**Table of mean nearest-neighbour distance, density and band gap for crystals that contain barium**

The data cover 8 crystals that contain barium. For each one the table gives the mean nearest-neighbour distance, density and band gap. We calculated them with LDA, using Quantum ESPRESSO 7.5.

```
crystal    structure  mean nearest-neighbour distance (Å)  density (g/cm³)  band gap (eV)
Ba3NaBiO6       R-3c                                2.277              6.8           2.06
Ba2ZrHfO6      Fm-3m                                2.237              7.5           3.37
BaCd       CsCl type                                3.531              6.1           0.00
BaFe2S4         I4/m                                2.242              4.8           0.00
Ba2NCl          R-3m                                2.866              5.2           0.77
BaTiS3          Amm2                                2.497              4.4           0.00
BaZrAl2O6     P4/mmm                                1.982              6.2           1.73
BaTiO3          Amm2                                2.069              6.3           2.01
```

For the 4 crystals that contain oxygen, the band gap averages 2.29 eV. For the remaining crystals it averages 0.19 eV. As a rule of thumb, a larger band gap comes with a higher density in this table. Some crystals do not follow it. The trend does not hold for Ba2NCl and BaCd. Band gap: 0.77 eV for Ba2NCl, 0.00 eV for BaCd. Density: 5.2 g/cm³ for Ba2NCl, 6.1 g/cm³ for BaCd. So Ba2NCl has the larger band gap, but its density is lower.